For 17 films that contain aluminium, the following table gives the ionisation energy, minimum direct gap and electron affinity. These values come from calculations with HSE06, carried out in VASP. It should be kept in mind that the geometries come from a prior relaxation with PBEsol.

| crystal | crystal structure | film | ionisation energy (eV) | minimum direct gap (eV) | electron affinity (eV) |
|---|---|---|---|---|---|
| Al4C3(11-20) | R-3m | 5.0 Å | 5.07 | 1.1 | 4.2 |
| Al6AsP4N(100) | – | 8 Å, N at the surface | 5.77 | 2.4 | 3.7 |
| Al4GaSb5(11-20) | R3m | 8.7 Å | 5.20 | 1.8 | 4.0 |
| AlGaInP3(11-20) | P3m1 | 7.9 Å | 5.91 | 2.3 | 3.9 |
| Al3SbAs2(100) | Imm2 | 4.1 Å | 5.92 | 2.6 | 3.4 |
| YAlN2(11-20) | R-3m | 9.6 Å | 3.95 | 2.4 | 1.5 |
| AlP(110) | zinc blende | 9.7 Å | 6.22 | 2.0 | 4.6 |
| YScAlN3(11-20) | P3m1 | 9.5 Å | 3.75 | 2.1 | 1.7 |
| Sc2Al3GaN6(10-10) | – | 9 Å, Sc at the surface | 4.45 | 2.9 | 1.6 |
| Al2AsP(11-20) | R3m | 11.8 Å | 5.97 | 2.2 | 4.2 |
| Sc2Al5In3N10(11-20) | – | 8 Å, Sc at the surface | 4.94 | 2.7 | 2.2 |
| Al5InAs6(010) | Cm | 12.2 Å | 5.71 | 2.2 | 4.1 |
| Al3AsP2(100) | Imm2 | 7.8 Å | 6.15 | 2.4 | 4.1 |
| Al2TeC(11-20) | R3m | 3.6 Å | 5.50 | 2.4 | 3.3 |
| Al2GaP3(11-20) | P3m1 | 9.7 Å | 6.09 | 1.9 | 4.4 |
| AlGa4As5(100) | I-4 | 18.0 Å | 4.74 | 1.6 | 3.4 |
| AlInAs2(11-20) | R3m | 4.2 Å | 5.80 | 2.6 | 3.4 |

AlP(110) stands out with an electron affinity of 4.6 eV, the largest in the table, while the electron affinity of YAlN2(11-20), at 1.5 eV, is the smallest. On the whole, the electron affinity and the ionisation energy rise together: where the electron affinity is larger, the ionisation energy is mostly higher too, with some exceptions. Al4C3(11-20) and Al3SbAs2(100) run against this tendency. Al4C3(11-20) has the larger electron affinity (4.2 eV against 3.4 eV), while its ionisation energy of 5.07 eV is lower than the 5.92 eV of Al3SbAs2(100). Another case runs against the tendency too. The electron affinity of Al4GaSb5(11-20) is larger than that of AlInAs2(11-20), 4.0 eV as against 3.4 eV, but Al4GaSb5(11-20) shows a lower ionisation energy, 5.20 eV as opposed to 5.80 eV. Grouping the table in two, the 3 crystals that contain scandium reach a mean electron affinity of 1.8 eV, and the other crystals one of 3.7 eV.